Here are surface energy and minimum direct gap for 8 films with (100) faces. All values come from PBEsol calculations run in VASP.

```
crystal        crystal structure    film  surface energy (J/m²)  minimum direct gap (eV)
Cd3Te2Se(100)              I-4m2   4.5 Å                   0.25                    1.775
K2PtH4(100)               I4/mmm  11.3 Å                   0.25                    2.625
KC(100)                     Immm  11.7 Å                   0.30                    3.101
BaCu2S2(100)              I4/mmm   3.9 Å                   0.61                    0.418
Ga3SbAs2(100)               Imm2   8.2 Å                   0.61                    0.955
TiO2(100)                 rutile   4.6 Å                   0.77                    3.271
Al2GaAs3(100)              I-4m2  10.0 Å                   0.78                    1.200
LiGaO2(100)               Pna2_1   5.4 Å                   1.05                    3.381
```

The minimum direct gap runs from 0.418 eV for BaCu2S2(100) up to 3.381 eV for LiGaO2(100). In this table, surface energy and minimum direct gap don't show any clear relation. TiO2(100) and Al2GaAs3(100) have nearly the same surface energy (0.77 J/m² and 0.78 J/m²) but clearly different minimum direct gaps: 3.271 eV and 1.200 eV.